Calculated density of states near the Fermi level, net spin moment per atom and Fermi velocity of 9 crystals that contain palladium. Method vdW-DF, program SIESTA. All structures had already been relaxed with PBE. The calculations here used those structures. Do not count the mean atomic mass among the results. You can work it out from the formula.

| crystal | structure | mean atomic mass (u) | DOS within 0.2 eV of the Fermi level (states/eV per atom) | net moment per atom (μB) | mean Fermi velocity (×10⁵ m/s) |
|---|---|---|---|---|---|
| Mn2CoPd | P-6m2 | 68.81 | 0.60 | 2.29 | 3.85 |
| Fe2CoPd | P-6m2 | 69.26 | 1.25 | 1.83 | 2.28 |
| FePd | R-3m | 81.13 | 0.91 | 1.61 | 3.73 |
| FePd3 | Cu3Au type | 93.78 | 0.84 | 1.06 | 2.77 |
| FePd3 | Fm-3m | 93.78 | 0.66 | 1.01 | 3.04 |
| FePd3 | I4/mmm | 93.78 | 0.68 | 1.00 | 3.08 |
| CoNi2Pd | P-6m2 | 70.68 | 1.27 | 0.83 | 2.66 |
| NiPd | R-3m | 82.56 | 1.64 | 0.49 | 2.76 |
| Ni2PdPt | P4mm | 104.72 | 1.41 | 0.45 | 2.65 |

Start with the extremes. Mn2CoPd has the largest net spin moment per atom in the table, at 2.29 μB. Ni2PdPt has the smallest, at 0.45 μB. Now compare density of states near the Fermi level and net spin moment per atom. Crystals with a higher density of states near the Fermi level mostly have a smaller net spin moment per atom. This is a tendency, not a strict rule.

Not every pair follows the trend. For Fe2CoPd the density of states near the Fermi level is 1.25 states/eV per atom and the net spin moment per atom is 1.83 μB. For FePd3 (Fm-3m) they are 0.66 states/eV per atom and 1.01 μB. So Fe2CoPd has the higher density of states near the Fermi level, but its net spin moment per atom is larger. A similar density of states near the Fermi level does not mean a similar net spin moment per atom. Fe2CoPd and CoNi2Pd show this. The density of states near the Fermi level is 1.25 states/eV per atom against 1.27 states/eV per atom, but the net spin moment per atom is 1.83 μB against 0.83 μB. Now group the crystals. Take the 3 that contain nickel. Their net spin moment per atom averages 0.59 μB. For the rest, the average is 1.47 μB.